The table below gives the calculated transverse speed of sound, density and volume per atom of 13 crystals of space group I-4, obtained with PET-OMAD-S+D3(BJ) in UPET 0.3.1. The mean atomic mass column is derived from the formula and is not a result of the runs.

```
crystal	mean atomic mass (u)	transverse speed of sound (km/s)	density (g/cm³)	volume per atom (Å³)
GaAg2BTe4	101	1.681	6.480	25.8
Zn2SiGeSb4	90	2.216	5.611	26.6
CaMgPb2P4	75	1.425	4.594	27.2
Zn2SiGeAs4	66	2.798	5.197	21.2
BiPS4	61	1.945	4.690	21.7
Zn2SiGeP4	44	3.578	3.951	18.7
CaMgAlAgS4	41	1.817	3.017	22.5
Al5AsP4	33	3.877	2.719	20.4
Mg2SiSnN4	31	3.818	4.353	12.0
AlAgSi2N4	31	4.357	4.957	10.3
Si5GeC4	26	5.278	3.690	11.7
AlCuSi2N4	25	5.099	4.361	9.6
LiAlSi2N4	18	6.040	3.203	9.5
```

On the whole, the transverse speed of sound is lower where the volume per atom is larger. Not every pair fits. Zn2SiGeSb4 has a volume per atom of 26.6 Å³ and CaMgAlAgS4 one of 22.5 Å³, yet the transverse speed of sound of Zn2SiGeSb4 (2.216 km/s) is higher than that of CaMgAlAgS4 (1.817 km/s).

The mean transverse speed of sound is 4.829 km/s for the 4 crystals that contain nitrogen and 2.735 km/s for the others. At the top end, LiAlSi2N4 reaches a transverse speed of sound of 6.040 km/s, and at the bottom end CaMgPb2P4 has 1.425 km/s.